Elastic constant C13 and minimum optical phonon frequency computed for crystals of space group I-4m2

The table lists elastic constant C13 and minimum optical phonon frequency for 9 crystals of space group I-4m2, calculated with PBEsol in VASP.

```
crystal     C13 (GPa)  min. optical phonon at Γ (cm⁻¹)
AlIn2SbAs2      42.73                               38
Al2GaBiAs2      43.97                               47
Mg2Cd3TeS4      48.44                               33
Mg3Hg2S5        52.64                               22
Si5Ge           59.08                              108
Ga2CuAsS2       62.12                               67
AlGa2PN2       112.30                              114
ZrNiRuSi2      136.86                              145
WMoB2          219.54                              140
```

- The minimum optical phonon frequency is highest for ZrNiRuSi2 (145 cm⁻¹) and lowest for Mg3Hg2S5 (22 cm⁻¹).
- Where the minimum optical phonon frequency is higher, the elastic constant C13 is mostly higher as well.
- The trend does not hold for AlIn2SbAs2 and Mg3Hg2S5. AlIn2SbAs2 has the higher minimum optical phonon frequency, 38 cm⁻¹ against 22 cm⁻¹, but its elastic constant C13 is lower, 42.73 GPa against 52.64 GPa.
- For the 3 crystals that contain sulfur, the minimum optical phonon frequency averages 41 cm⁻¹. The remaining crystals average 99 cm⁻¹.

The calculations leave open whether every crystal here can be made. Some exist only on paper.